**Crystals that contain tellurium: mean nearest-neighbour distance and density**

The table below lists the mean nearest-neighbour distance and density of 11 crystals that contain tellurium, calculated with MACE-MPA-0 in MACE. Mean atomic masses are also listed. They follow from the formula of each crystal rather than from the calculations.

| crystal | structure | mean atomic mass (u) | mean nearest-neighbour distance (Å) | density (g/cm³) |
|---|---|---|---|---|
| PbBiSbTe4 | I-4m2 | 149.76 | 3.091 | 6.88 |
| Cd2Pb4TeSe4S | Amm2 | 127.43 | 2.846 | 7.34 |
| ZnCd2HgTe4 | Pm | 125.15 | 2.787 | 5.95 |
| InTe | CsCl type | 121.21 | 3.335 | 7.05 |
| GaTlTeSe | Amm2 | 120.17 | 2.741 | 6.53 |
| Sc2Ge2Te4Se | Cm | 91.62 | 2.810 | 5.38 |
| Zn6Te5S | P31m | 88.53 | 2.552 | 5.24 |
| TiTe | NiAs type | 87.73 | 2.802 | 6.78 |
| ZnBeTe2 | R3m | 82.40 | 2.517 | 5.21 |
| CrCoTeSe | P3m1 | 79.38 | 2.599 | 7.22 |
| TeO2 | P4_12_12 | 53.20 | 1.908 | 5.48 |

Among the entries, InTe has the largest mean nearest-neighbour distance, at 3.335 Å, and TeO2 has the smallest mean nearest-neighbour distance, at 1.908 Å. As a rule, though not without exceptions, a higher mean atomic mass is accompanied by a larger mean nearest-neighbour distance. A counterexample is provided by Cd2Pb4TeSe4S and InTe. The former has the higher mean atomic mass, 127.43 u as opposed to 121.21 u, but the smaller mean nearest-neighbour distance, 2.846 Å as opposed to 3.335 Å. It should be kept in mind that not every crystal considered here is known to be synthesisable. Some exist only as calculated structures.